Table: bulk modulus, formation energy and shear modulus of crystals of space group Imma that contain tin

Using VASP at the PBEsol level, we calculated the bulk modulus, formation energy and shear modulus of 6 crystals of space group Imma that contain tin. The values are listed below.

| crystal | bulk modulus (GPa) | formation energy (eV/atom) | shear modulus (GPa) |
|---|---|---|---|
| SnSO | 63 | -0.979 | 37.63 |
| Si2Sn | 71 | 0.250 | 35.28 |
| HfSnS4 | 41 | -0.955 | 25.86 |
| TiSnS4 | 42 | -0.818 | 25.65 |
| WSnTe4 | 22 | 0.015 | 14.29 |
| CsSnI2Br | 19 | -1.195 | 8.81 |

- On the whole, the shear modulus is higher where the bulk modulus is higher.
- The trend does not hold everywhere. Compare Si2Sn and SnSO, with a bulk modulus of 71 GPa and 63 GPa respectively. Although Si2Sn has the higher bulk modulus, its shear modulus of 35.28 GPa is lower than the 37.63 GPa found for SnSO.
- SnSO has the highest shear modulus in the table, at 37.63 GPa, whereas the lowest shear modulus belongs to CsSnI2Br, at 8.81 GPa.